Band gap and electron affinity computed for films with (11-20) faces

Listed below are 17 films with (11-20) faces together with their band gap and electron affinity. All values were obtained from PBE calculations performed in CP2K 2026.2.

```
crystal            crystal structure                     film  band gap (eV)  electron affinity (eV)
Si3GeSnC3(11-20)                P3m1                    6.8 Å          0.427                    4.21
Ga2AsN(11-20)                    R3m                    7.1 Å          0.483                    4.42
Al4Bi2SbP(11-20)                P3m1                    8.7 Å          0.991                    3.70
Al4InAs2P3(11-20)                R3m                    6.0 Å          0.476                    5.06
CuAgBr2(11-20)                   R3m                    4.2 Å          1.249                    3.75
MgZnCdTe3(11-20)                P3m1                    4.5 Å          2.362                    3.18
InCuO2(11-20)                    R3m                    3.5 Å          0.814                    4.34
Sc2Al5N7(11-20)                    –  11 Å, Sc at the surface          2.152                    1.62
SiGe(11-20)                      R3m          9.9 Å, H-capped          1.054                    3.54
ZnSiN2(11-20)                   P3m1                    6.2 Å          1.405                    4.11
LuF3(11-20)                    P-3m1                    7.7 Å          6.469                    1.82
Y2ScAlN4(11-20)                  R3m                    6.6 Å          1.323                    1.91
RbKGeF6(11-20)                  P3m1                   11.7 Å          5.196                    2.57
MgCd2O3(11-20)                  P3m1                    8.7 Å          0.920                    4.56
CdSnP2(11-20)                    R3m                    8.5 Å          0.585                    4.59
GaAlAs2(11-20)                   R3m                    8.1 Å          1.138                    4.07
AlInAs2(11-20)                   R3m                    6.3 Å          0.481                    4.67
```

In general, a larger electron affinity is accompanied by a smaller band gap, with some exceptions. ZnSiN2(11-20) and SiGe(11-20) run against the tendency: with an electron affinity of 4.11 eV against 3.54 eV, ZnSiN2(11-20) has the larger electron affinity, whereas its band gap, 1.405 eV against 1.054 eV, is larger. Separating the 3 crystals that contain indium from the others gives mean values of the electron affinity of 4.69 eV and 3.43 eV, respectively. Within the table, the electron affinity is largest for Al4InAs2P3(11-20), at 5.06 eV, and smallest for Sc2Al5N7(11-20), at 1.62 eV.